Worked example: the volume per atom, maximum zone-centre phonon frequency without LO shift, effective hole mass and shear modulus of crystals that contain titanium

The following table gives calculated values for the volume per atom, maximum zone-centre phonon frequency without LO shift, effective hole mass and shear modulus of 6 crystals that contain titanium. The calculations were carried out in VASP 6.6.1 with LDA.

| crystal | volume per atom (Å³) | max. phonon at Γ, no LO shift (cm⁻¹) | hole mass (mₑ) | shear modulus (GPa) |
|---|---|---|---|---|
| TiSnS4 (I-4) | 23.6 | 431.5 | 0.7 | 13 |
| TiO2 (fluorite) | 8.9 | 594.4 | 0.6 | 93 |
| ZrTiSn2S2O4 (I4mm) | 16.3 | 723.2 | 0.3 | 35 |
| TiSiC2 (P3m1) | 11.3 | 728.2 | 0.3 | 79 |
| BaSrTiSnO6 (Pmm2) | 12.7 | 786.7 | 1.0 | 99 |
| Ca2TiSnO6 (P4/mmm) | 11.9 | 872.8 | 1.1 | 100 |

Among these crystals, the maximum zone-centre phonon frequency without LO shift is highest for Ca2TiSnO6 and lowest for TiSnS4, with values of 872.8 cm⁻¹ and 431.5 cm⁻¹ respectively. When we compare shear modulus and maximum zone-centre phonon frequency without LO shift, we find that the two tend to rise together: a higher shear modulus mostly goes with a higher maximum zone-centre phonon frequency without LO shift. Not every crystal fits this picture. For TiO2 the shear modulus is 93 GPa, which is higher than the 35 GPa of ZrTiSn2S2O4, but for ZrTiSn2S2O4 the maximum zone-centre phonon frequency without LO shift is 723.2 cm⁻¹, and that of TiO2, 594.4 cm⁻¹, is lower.